# Calculated effective hole mass and density of crystals of three elements

This table holds effective hole mass and density of 14 crystals of three elements, all worked out by calculation in VASP 6.6.1 with SCAN.

| crystal | structure | hole mass (mₑ) | density (g/cm³) |
|---|---|---|---|
| RbPbBr3 | cubic perovskite | 0.160 | 4.320 |
| Cd4Te3Se | P3m1 | 0.207 | 5.693 |
| Ca3SnSe4 | Pmmm | 0.250 | 4.342 |
| Ga3InN4 | Pm | 0.373 | 6.377 |
| MgCd2Se3 | Imm2 | 0.385 | 4.855 |
| ScIn5N6 | P31m | 0.410 | 6.318 |
| Mg2PI | P3m1 | 0.451 | 3.418 |
| Zr2Si3C5 | P3m1 | 0.474 | 4.280 |
| GaBN2 | R3m | 0.558 | 5.241 |
| BaTiO3 | R3m | 1.536 | 5.937 |
| Mg4AsBr5 | P-62m | 1.746 | 3.323 |
| LaScO3 | P3m1 | 1.950 | 5.579 |
| InCuO2 | P6_3/mmc | 2.825 | 6.387 |
| CsGaF4 | I-4m2 | 5.491 | 3.979 |

At the top of the range in density stands InCuO2, with 6.387 g/cm³. At the bottom stands Mg4AsBr5, with 3.323 g/cm³. Knowing the effective hole mass of a crystal in this table says little about its density. Taking the 3 crystals that contain indium, the density averages 6.361 g/cm³, against 4.633 g/cm³ for the remainder.